Calculations with G0W0@LDA in ABINIT were carried out for 11 crystals of two elements. The table gives the resulting band gaps. Structural relaxation was carried out separately, with r2SCAN+D3(BJ), before the present calculations. The mean atomic mass is derived from the formula alone and does not come from the calculations.

```
crystal             mean atomic mass (u)  band gap (eV)
SnI4 (P-43m)                      125.26          2.231
HCl (I4mm)                         18.23          8.576
WS2 (P6_3/mmc)                     82.65          1.364
HfS2 (CdI2 type)                   80.87          2.076
SnS2 (CdI2 type)                   60.94          2.393
ZnSe (zinc blende)                 72.18          2.109
AlSe (C2/m)                        52.98          2.179
MoS2 (P6_3/mmc)                    53.36          1.235
SnBr4 (P-43m)                      87.67          3.934
ZnSe (P4/nmm)                      72.18          2.493
InSe (C2/m)                        96.90          1.463
```

Comparing the mean atomic mass with the band gap across the table reveals no clear pattern. Of the crystals in the table, HCl has the largest band gap (8.576 eV) and MoS2 the smallest (1.235 eV).